**Ionisation energy and minimum direct gap for films that contain oxygen**

The ionisation energy and minimum direct gap given below for 8 films that contain oxygen were obtained from r2SCAN+D4 calculations performed with VASP. The structures employed here were taken from earlier relaxations performed with PBEsol.

```
crystal        crystal structure    film  ionisation energy (eV)  minimum direct gap (eV)
BeO(11-20)              wurtzite  10.8 Å                    7.71                      6.9
SiO2(001)               P4_32_12   7.0 Å                    8.40                      4.2
Al2O3(001)                  C2/m  16.4 Å                    6.90                      3.6
CdBiBrO2(010)             P2_1/m   8.4 Å                    6.55                      3.3
LiAlO2(11-20)               R-3m   4.2 Å                    5.47                      3.1
Bi2SeO2(101)              I4/mmm   7.4 Å                    4.90                      2.2
In2O3(0001)                 R-3c   9.7 Å                    6.78                      2.0
CdO(11-20)              wurtzite   7.3 Å                    6.14                      1.0
```

- As a rule, though not in every case, the ionisation energy is higher for crystals whose minimum direct gap is larger.
- The trend does not hold for LiAlO2(11-20) and In2O3(0001). The minimum direct gap is larger for LiAlO2(11-20) (3.1 eV) than for In2O3(0001) (2.0 eV), but the ionisation energy of LiAlO2(11-20), 5.47 eV, is lower than the 6.78 eV of In2O3(0001).
- Across the table, the ionisation energy is highest for SiO2(001) (8.40 eV) and lowest for Bi2SeO2(101) (4.90 eV).